Calculated maximum shift of a host atom and defect formation energy of point defects in crystals that contain niobium

For each of 14 point defects in crystals that contain niobium, the table records the maximum shift of a host atom and defect formation energy as calculated with SevenNet-l3i5 in SevenNet 0.13.0.

```
crystal    crystal structure                                                                  defect  max. shift of a host atom (Å)  defect formation energy (eV)
BaCaNb2O6               Amm2                                        O interstitial, cell of 31 atoms                          0.730                          -2.2
YNbO4                   P2_1                                       Li interstitial, cell of 25 atoms                          0.205                          -0.6
TiNbCo4                F-43m                                     Co-on-Nb antisite, cell of 24 atoms                          0.211                           0.6
NbWSi4                  C2/m                                      W-on-Nb antisite, cell of 36 atoms                          0.039                           0.6
TaNbGa6                 C2/m              Ga vacancy (next to 8 Ga, 1 Nb and 3 Ta), cell of 23 atoms                          0.185                           1.1
TiNbPb2O6             P4/mmm                                        H interstitial, cell of 31 atoms                          0.749                           1.2
NbVCN                   P3m1  Nb vacancy, −1.5% biaxial strain in the (0001) plane, cell of 35 atoms                          0.076                           2.0
LaYNb2O8                  C2                                       Nb interstitial, cell of 25 atoms                          0.278                           3.2
TaNbCN                  Pmm2                      Ta vacancy (next to 4 C and 2 N), cell of 31 atoms                          0.274                           3.2
TaNb5N6                 Pmm2                              Nb vacancy (site 1 of 3), cell of 23 atoms                          0.115                           3.4
TiNb3N4                P-6m2                              Nb vacancy (site 1 of 2), cell of 31 atoms                          0.112                           3.9
TaNbC2                  R-3m                                            Ta vacancy, cell of 27 atoms                          0.086                           4.1
Hf3NbO8                 Pmm2                               O vacancy (site 4 of 6), cell of 23 atoms                          0.239                           4.5
LiNbO3                   R3c                                            Nb vacancy, cell of 39 atoms                          0.614                          16.0
```

In this table the largest maximum shift of a host atom belongs to the H interstitial in TiNbPb2O6 (0.749 Å) and the smallest to the W-on-Nb antisite in NbWSi4 (0.039 Å). Within this set, knowing the defect formation energy of a crystal says little about its maximum shift of a host atom. Crystals that contain oxygen, 6 in number, show a mean maximum shift of a host atom of 0.469 Å, compared with 0.137 Å for the rest. Defect energies are given for neutral defects, with atoms exchanged with the pure elements.